We calculated the formation energy and density of states near the Fermi level of 8 crystals that contain silver at the PBEsol level with GPAW 26.7.0. The values are listed in the table below. We note that the mean atomic mass follows from the composition and was not computed.

```
crystal     structure  formation energy (eV/atom)  DOS within 0.2 eV of the Fermi level (states/eV per atom)  mean atomic mass (u)
Ag2AuPd2         Aea2                        0.14                                                       0.44                125.11
AgAu2Sb         P-6m2                        0.06                                                       0.44                155.89
Ni3Ag3Sn2        Pmm2                        0.02                                                       0.61                 92.14
AgSbS2           Pmmm                       -0.04                                                       0.51                 73.44
Li6ZnAg          R-3m                       -0.09                                                       0.44                 26.86
AgAu4PdSn2        R3m                       -0.13                                                       0.30                154.95
NbAgSi2        P4/nmm                       -0.32                                                       0.22                 64.24
Cs2InAgI6      P4/mmm                       -1.05                                                       0.14                124.99
```

The values of formation energy span the interval between -1.05 eV/atom, for Cs2InAgI6, and 0.14 eV/atom, for Ag2AuPd2. There is a broad tendency for the formation energy to increase with the density of states near the Fermi level: entries with a higher density of states near the Fermi level mostly show a higher formation energy. A comparison of Ni3Ag3Sn2 and Ag2AuPd2 runs against this tendency. Ni3Ag3Sn2 has the higher density of states near the Fermi level of the two (0.61 states/eV per atom against 0.44 states/eV per atom), while its formation energy (0.02 eV/atom) is lower than that of Ag2AuPd2 (0.14 eV/atom). The 3 crystals that contain gold have a mean formation energy of 0.02 eV/atom, compared with -0.30 eV/atom for the remainder.